Crystals of space group P6_3/mmc: densities of states near the Fermi level

None of the values in this table are measured. The densities of states near the Fermi level of these 6 crystals of space group P6_3/mmc come from LDA calculations carried out in GPAW. The structures used here had already been relaxed with another method, PBE+D3(BJ). The mean atomic mass follows from the formula of each crystal and was not calculated.

| crystal | mean atomic mass (u) | DOS within 0.2 eV of the Fermi level (states/eV per atom) |
|---|---|---|
| ZrSe2 | 83.06 | 0.250 |
| In3Au | 135.36 | 0.407 |
| VSe2 | 69.63 | 0.732 |
| TaS2 | 81.69 | 0.756 |
| TaSe2 | 112.96 | 0.791 |
| NbSe2 | 83.62 | 0.918 |

Sorting the table by density of states near the Fermi level does not put the mean atomic mass in any recognisable order.